Crystals that contain palladium: calculated formation energy and volume per atom

The table lists the formation energy and volume per atom of 11 crystals that contain palladium, calculated with PBE in GPAW 26.7.0.

| crystal | formation energy (eV/atom) | volume per atom (Å³) |
|---|---|---|
| K2PdF4 (I4/mmm) | −2.0760 | 17.930 |
| LaInPdO4 (I4mm) | −1.6795 | 13.862 |
| LiMgPd2 (Heusler) | −0.6059 | 14.902 |
| LuZnAlPd (F-43m) | −0.5948 | 17.595 |
| NiPdPt2Si4 (Pm) | −0.5747 | 14.580 |
| PdPt3Si3Ge (Pm) | −0.5743 | 15.707 |
| NiPdGe (P3m1) | −0.2954 | 14.234 |
| Al4CuPd (P4/mmm) | −0.2546 | 17.094 |
| PdPb2 (I4/mcm) | −0.2068 | 24.246 |
| Cu6PdSn (P4/mmm) | −0.0287 | 13.791 |
| PdW (P4/mmm) | 0.1073 | 15.397 |

The largest volume per atom here belongs to PdPb2 (24.246 Å³), and the smallest to Cu6PdSn (13.791 Å³). The volume per atom shows no obvious dependence on the formation energy across the table.